Computed electron affinity, band gap and ionisation energy for films that contain selenium

The table collects MS2 results from VASP for the electron affinity, band gap and ionisation energy of 6 films that contain selenium. All crystal structures are relaxed beforehand with r2SCAN.

<table>
<tr><th>crystal</th><th>crystal structure</th><th>film</th><th>electron affinity (eV)</th><th>band gap (eV)</th><th>ionisation energy (eV)</th></tr>
<tr><td>Pb2SeS(110)</td><td>P4/mmm</td><td>9.0 Å</td><td>3.623</td><td>0.9</td><td>4.484</td></tr>
<tr><td>InAgSe2(110)</td><td>I-42d</td><td>13.1 Å</td><td>4.652</td><td>1.1</td><td>5.706</td></tr>
<tr><td>MnSeO3(100)</td><td>Pnma</td><td>12.0 Å</td><td>3.954</td><td>1.7</td><td>5.643</td></tr>
<tr><td>CdSe(10-10)</td><td>wurtzite</td><td>3.8 Å</td><td>3.743</td><td>2.0</td><td>5.713</td></tr>
<tr><td>CaSe(110)</td><td>rock salt</td><td>10.4 Å</td><td>2.285</td><td>2.1</td><td>4.388</td></tr>
<tr><td>Na2Se(110)</td><td>antifluorite</td><td>9.7 Å</td><td>2.224</td><td>2.5</td><td>4.727</td></tr>
</table>

In most cases, the crystal with the larger band gap has the smaller electron affinity. MnSeO3(100) departs from this trend: its band gap is larger than that of Pb2SeS(110) (1.7 eV against 0.9 eV), yet its electron affinity is larger (3.954 eV against 3.623 eV). Na2Se(110) has the largest band gap in the table (2.5 eV), and Pb2SeS(110) has the smallest band gap (0.9 eV).